Maximum gap near the Fermi level and maximum atomic spin moment of point defects in crystals that contain nitrogen

Calculations with SCAN in VASP give the maximum gap near the Fermi level and maximum atomic spin moment of the 11 point defects in crystals that contain nitrogen shown in the table. The geometries used here come from an earlier relaxation with r2SCAN.

| crystal | crystal structure | defect | max. gap near the Fermi level (eV) | max. spin moment of an atom (μB) |
|---|---|---|---|---|
| Al3InN4 | P-43m | N vacancy, cell of 31 atoms | 2.7 | 0.069 |
| AlGaIn2N4 | I-4 | 25% Cd | 0.8 | 0.247 |
| Si2SnN4 | P2_1/m | B-doped, cell of 28 atoms | 2.2 | 0.281 |
| ScAl2N3 | Cm | 5.56% C | 2.3 | 0.323 |
| AlN | wurtzite | 12.5% C | 3.1 | 0.345 |
| Si5GeN8 | Pm | 6.25% C | 2.8 | 0.391 |
| SiGeN2O | P2_1 | 25% As | 1.9 | 0.392 |
| Si3N4 | P31c | Zn-doped, cell of 28 atoms | 4.5 | 0.401 |
| SiGe5N8 | Pm | 10% In | 1.9 | 0.438 |
| ScAlN2 | R3m | Al vacancy, cell of 27 atoms | 1.8 | 0.556 |
| GaAl3N4 | P3m1 | Al vacancy (site 3 of 3), cell of 31 atoms | 1.5 | 0.565 |

Plotting the maximum atomic spin moment against the maximum gap near the Fermi level for these entries gives no recognizable trend. Of all entries, Zn-doped Si3N4 has the largest maximum gap near the Fermi level (4.5 eV) and AlGaIn2N4 with 25% Cd the smallest (0.8 eV).